Electron affinity, ionisation energy and band gap of sheets that contain tungsten

Listed here are 10 sheets that contain tungsten and their electron affinity, ionisation energy and band gap, each value calculated by GPAW with HSE06@PBE. Relaxation of the structures was done earlier, with r2SCAN.

```
crystal       electron affinity (eV)  ionisation energy (eV)  band gap (eV)
WSe2                             3.3                   5.260            2.0
W2MoTe2Se2S2                     3.4                   5.196            1.8
W2MoTe4Se2                       3.4                   4.936            1.6
WTe2                             3.4                   4.810            1.4
WMo2Se6                          3.5                   5.381            1.9
W2SeS3                           3.5                   5.713            2.2
WMoSe2S2                         3.5                   5.647            2.1
W2MoSe2S4                        3.6                   5.704            2.1
WO2                              4.5                   6.642            2.2
Nb2WSe6                          5.0                   5.479            0.4
```

On the whole, band gap follows ionisation energy: the higher the ionisation energy, the larger the band gap, with exceptions. Nb2WSe6 and W2MoTe2Se2S2 go against this: Nb2WSe6 has the higher ionisation energy (5.479 eV against 5.196 eV) but the smaller band gap (0.4 eV against 1.8 eV).